## The change in volume per atom and maximum atomic spin moment of point defects in crystals that contain tantalum from calculation

The table that follows gives calculated values of change in volume per atom and maximum atomic spin moment for 9 point defects in crystals that contain tantalum. All calculations were run in VASP 6.6.1 with r2SCAN.

| crystal | crystal structure | defect | change in volume (%) | max. spin moment of an atom (μB) |
|---|---|---|---|---|
| TaVO5 | P4/nmm | Ti-doped, cell of 28 atoms | 1.105 | 0.090 |
| Li2TaSbO6 | R3 | Hf-doped, cell of 40 atoms | 1.127 | 0.095 |
| K3TaO8 | I-42m | Sr-doped, cell of 24 atoms | -0.911 | 0.122 |
| Sc2TaNbO8 | P2 | Cd-doped, cell of 24 atoms | 2.392 | 0.145 |
| CaTaAlO5 | C2/c | Ge-doped, cell of 32 atoms | 0.710 | 0.202 |
| Ta2O5 | Cmmm | 10% H | -0.263 | 0.300 |
| TaNbAl2O8 | Cm | 12.5% P | 10.010 | 0.373 |
| LuYTa2O8 | C2 | 6.25% F | 0.404 | 0.638 |
| TaRuSb | half-Heusler | Mn-doped, cell of 24 atoms | -0.780 | 1.483 |

Across these crystals, maximum atomic spin moment and change in volume per atom appear to vary independently of one another. At the upper end of the change in volume per atom values stands TaNbAl2O8 with 12.5% P with 10.010 %. The lower end is held by Sr-doped K3TaO8, with -0.911 %.